Table of formation energy, band gap and mean nearest-neighbour distance for crystals that contain sodium

Using VASP with PBE, we calculated the formation energy, band gap and mean nearest-neighbour distance of 19 crystals that contain sodium. Here are the numbers.

| crystal | formation energy (eV/atom) | band gap (eV) | mean nearest-neighbour distance (Å) |
|---|---|---|---|
| NaTaO3 (R-3) | −2.6531 | 4.655 | 2.03 |
| NaNbAl2O6 (P4mm) | −2.3479 | 0.214 | 1.91 |
| Na2BrF (P4/mmm) | −1.9914 | 4.468 | 2.76 |
| CsNa2BO3 (Pmmn) | −1.9498 | 3.256 | 1.91 |
| Na2NbBiO6 (R3) | −1.7444 | 0.896 | 2.09 |
| Na4Zn2GeSnO8 (P-1) | −1.6133 | 1.652 | 2.12 |
| Na2CrCoO4 (P-3m1) | −1.6053 | 0.610 | 2.09 |
| Na4TeO5 (P-1) | −1.5451 | 1.960 | 2.11 |
| Na2MoBr3Cl3 (R3m) | −1.1308 | 0.000 | 2.57 |
| Na12CuAgAu2O8 (Amm2) | −1.1011 | 1.461 | 2.15 |
| NaSnIBr2 (P4/mmm) | −0.9282 | 0.224 | 3.19 |
| Na5Au3O4 (I4/mmm) | −0.8699 | 0.202 | 2.18 |
| Na2Bi2TeS3 (Cm) | −0.6720 | 1.125 | 2.87 |
| KNaAu4 (P6_3mc) | −0.3173 | 0.000 | 3.00 |
| Na2InAuP2 (P-4m2) | −0.2352 | 0.000 | 2.79 |
| Na2InSn (P6_3/mmc) | −0.1373 | 0.000 | 3.16 |
| Na5Sb5P6H2 (Cm) | −0.0717 | 0.431 | 2.47 |
| BaNa4N2 (I4_1/amd) | 0.1171 | 0.000 | 2.47 |
| NaPb2S6I (Fm-3m) | 0.2912 | 0.000 | 2.69 |

Broadly speaking, the crystals whose mean nearest-neighbour distance is larger are also the ones whose formation energy is higher. One exception is NaSnIBr2 compared with BaNa4N2: NaSnIBr2 has the larger mean nearest-neighbour distance of the two (3.19 Å against 2.47 Å), yet its formation energy is lower (−0.9282 eV/atom against 0.1171 eV/atom). Na2BrF and Na2InAuP2 have nearly the same mean nearest-neighbour distance (2.76 Å and 2.79 Å), but clearly different formation energies: −1.9914 eV/atom for Na2BrF and −0.2352 eV/atom for Na2InAuP2.